Calculated with PBEsol in GPAW: longitudinal speed of sound and transverse speed of sound for 10 crystals that contain sulfur.

| crystal | structure | longitudinal speed of sound (km/s) | transverse speed of sound (km/s) |
|---|---|---|---|
| MgHg2Te2S | P3m1 | 3.1 | 1.424 |
| ZnBeS2 | P6_3mc | 6.5 | 3.594 |
| MgZn4S5 | I-4 | 5.5 | 2.824 |
| Sr2SeS | P4/mmm | 4.7 | 2.747 |
| YS | rock salt | 5.9 | 3.176 |
| ZnAgPS4 | I-4 | 4.2 | 2.187 |
| Rb2KNaS6 | Cm | 3.4 | 1.864 |
| InS | Pnnm | 3.4 | 1.981 |
| Mg2Hg2SeS3 | P3m1 | 3.8 | 1.707 |
| ZnGeCS | Pmm2 | 6.3 | 3.536 |

Crystals with a higher transverse speed of sound mostly have a higher longitudinal speed of sound, with some exceptions. InS and Mg2Hg2SeS3 go against this: InS has the higher transverse speed of sound (1.981 km/s against 1.707 km/s) but the lower longitudinal speed of sound (3.4 km/s against 3.8 km/s). Mean longitudinal speed of sound: 5.6 km/s for the 4 crystals that contain zinc, 4.0 km/s for the others. Longitudinal speed of sound spans from 3.1 km/s for MgHg2Te2S to 6.5 km/s for ZnBeS2.